Films with (100) faces and their calculated ionisation energy and band gap

Calculations with PBEsol+D3(BJ) in GPAW 26.7.0 give the ionisation energy and band gap for the 11 films with (100) faces in the table below. The crystal structures used here had been relaxed beforehand with PBEsol.

```
crystal	crystal structure	film	ionisation energy (eV)	band gap (eV)
SiO2(100)	rutile	6.3 Å	8.746	4.69
GeO2(100)	P4_12_12	7.5 Å	7.550	2.69
SnSiO4(100)	P-42_1m	6.7 Å	7.716	1.94
ZnCd2SeS2(100)	Imm2	6.1 Å	5.833	1.79
ZnSiO3(100)	C2/m	17.6 Å	6.317	1.48
KLiZnS2(100)	I-4m2	5.9 Å	4.524	1.39
AlGa2P3(100)	I-4m2	7.7 Å	5.463	1.23
GaIn4P5(100)	Imm2	8.2 Å	5.268	1.23
AlIn2SbP2(100)	Imm2	10.5 Å	4.840	0.65
InAgSe2(100)	P4/nmm	7.9 Å	4.647	0.17
SiGeO4(100)	C2/m	13.1 Å	6.151	0.16
```

As a rule of thumb, a larger band gap goes with a higher ionisation energy in this table, with some exceptions. KLiZnS2(100) and SiGeO4(100) go against this. Although KLiZnS2(100) has the larger band gap of the two (1.39 eV and 0.16 eV), its ionisation energy of 4.524 eV is lower than the 6.151 eV of SiGeO4(100). The ionisation energy ranges from 4.524 eV for KLiZnS2(100) up to 8.746 eV for SiO2(100). The 5 crystals that contain oxygen have a mean ionisation energy of 7.296 eV, the others one of 5.096 eV.